### Electron affinity and minimum direct gap of sheets that contain selenium

Below are electron affinity and minimum direct gap for 8 sheets that contain selenium. Every value is a calculated result. The calculations used rVV10 and were run in Quantum ESPRESSO.

| crystal | form | electron affinity (eV) | minimum direct gap (eV) |
|---|---|---|---|
| WSe2 | single layer | 3.7 | 1.506 |
| HfSe2 | single layer | 5.0 | 1.486 |
| Ge2SeS | single layer | 3.4 | 1.441 |
| MoSe2 | 3 layers | 4.3 | 1.337 |
| Sc2TeSe2 | 3 layers | 4.8 | 1.304 |
| PtGeSe2S2 | single layer | 5.0 | 1.267 |
| GeSe | 4 layers | 3.9 | 0.964 |
| PbAs2Te2Se2 | 2 layers | 4.7 | 0.475 |

Knowing the electron affinity of a crystal in this table says little about its minimum direct gap.